This report covers 7 crystals of four elements. Their longitudinal speed of sound and birefringence were obtained from PBE calculations carried out with VASP.

| crystal | longitudinal speed of sound (km/s) | birefringence, extraordinary less ordinary index |
|---|---|---|
| YTaSi2O8 (I-4m2) | 7.652 | 0.0900 |
| Sr3CaPtO6 (R-3c) | 5.349 | 0.0769 |
| ScAl2InN4 (P-42m) | 7.582 | 0.0629 |
| Sr2HfSnO6 (P4/m) | 6.291 | 0.0048 |
| Ti4NiPt3Si4 (P-43m) | 5.722 | 0.0000 |
| Rb2CaMgF6 (Fm-3m) | 5.240 | 0.0000 |
| CsRbPtCl6 (F-43m) | 2.150 | 0.0000 |

If you compare two crystals from the table, the one with the higher birefringence usually also has the higher longitudinal speed of sound. The tendency does not hold for Sr3CaPtO6 and Sr2HfSnO6. The birefringence of Sr3CaPtO6 is higher, 0.0769 compared with 0.0048, but its longitudinal speed of sound, 5.349 km/s, is lower than that of Sr2HfSnO6, 6.291 km/s. If we split the table into the 3 crystals that contain platinum and the rest, the mean longitudinal speed of sound comes out at 4.407 km/s and 6.691 km/s respectively. YTaSi2O8 has the highest longitudinal speed of sound in the table, at 7.652 km/s, and CsRbPtCl6 has the lowest longitudinal speed of sound, at 2.150 km/s.